Results for point defects in crystals that contain tin, maximum shift of a host atom and density of states near the Fermi level

Here are maximum shift of a host atom and density of states near the Fermi level for 9 point defects in crystals that contain tin. Every value was calculated with PBEsol, using the unnamed plane-wave code.

```
crystal     crystal structure                                                                  defect  max. shift of a host atom (Å)  DOS within 0.4 eV of the Fermi level (states/eV per atom)
Ti2ZnSn                  Pmmm                                            Zn vacancy, cell of 31 atoms                          0.062                                                       0.83
Ti2SnC               P6_3/mmc  Sn vacancy, +1.6% biaxial strain in the (0001) plane, cell of 31 atoms                          0.038                                                       0.54
TaSn2                  I4/mcm                                     Ta-on-Sn antisite, cell of 24 atoms                          0.204                                                       0.54
La3Co4Sn13              Pm-3n                                     Sn-on-Co antisite, cell of 40 atoms                          0.278                                                       0.45
Cu5AgSn2                 Pmm2                              Sn vacancy (site 2 of 2), cell of 31 atoms                          0.134                                                       0.30
Cu3Sn                P6_3/mmc                                            Sn vacancy, cell of 23 atoms                          0.154                                                       0.28
NaSn2                    C2/m                                       Na interstitial, cell of 25 atoms                          0.790                                                       0.23
Li7Sn2                   Cmmm            Li-on-Sn antisite (next to 13 Li and 1 Sn), cell of 36 atoms                          0.135                                                       0.22
SiGe2Sn                Pmn2_1                                     Ge-on-Si antisite, cell of 32 atoms                          0.047                                                       0.06
```

The largest maximum shift of a host atom in the table belongs to the Na interstitial in NaSn2 at 0.790 Å, and the smallest to the Sn vacancy in Ti2SnC at 0.038 Å. No clear trend links maximum shift of a host atom to density of states near the Fermi level in this set.